For 9 crystals of space group C2/m, the following table gives the density, formation energy and mean nearest-neighbour distance. These values come from calculations with PBEsol, carried out in Quantum ESPRESSO. The mean atomic mass requires no calculation of the crystal at all, since it follows from the formula.

```
crystal	density (g/cm³)	formation energy (eV/atom)	mean nearest-neighbour distance (Å)	mean atomic mass (u)
CuAu3Sn4	11.0	-0.1787	2.71	141.16
ZrHfMo4N6	9.6	-0.8626	2.12	61.46
TiMo3C4	7.9	-0.2473	2.14	47.97
Nb4V2C3N3	7.5	-0.8786	2.10	45.96
TaAsO	7.5	-1.1611	2.10	90.62
Y2Ge2O7	4.7	-2.6886	1.84	39.55
Cu2P2O7	4.1	-1.6374	1.60	27.37
CsNa3O2	3.4	-1.1251	2.37	38.98
LiSc	2.1	0.2170	2.86	25.95
```

CuAu3Sn4 stands out with a density of 11.0 g/cm³, the highest in the table, while the density of LiSc, at 2.1 g/cm³, is the lowest. On the whole, the density and the mean atomic mass rise together: where the density is higher, the mean atomic mass is mostly higher too, with some exceptions.

A counterexample is provided by TiMo3C4, whose density of 7.9 g/cm³ is higher than the 7.5 g/cm³ of TaAsO, while its mean atomic mass (47.97 u) is nevertheless lower than the 90.62 u of TaAsO. Comparing TaAsO with TiMo3C4, we find that TaAsO is less dense even though its atoms are heavier on average. Its atoms simply take up more room, at 20.1 Å³ against 10.0 Å³, and since density is the mean atomic mass over the volume per atom, this difference in volume outweighs the difference in mass. Grouping the table in two, the 4 crystals that contain oxygen reach a mean density of 4.9 g/cm³, and the other crystals one of 7.6 g/cm³.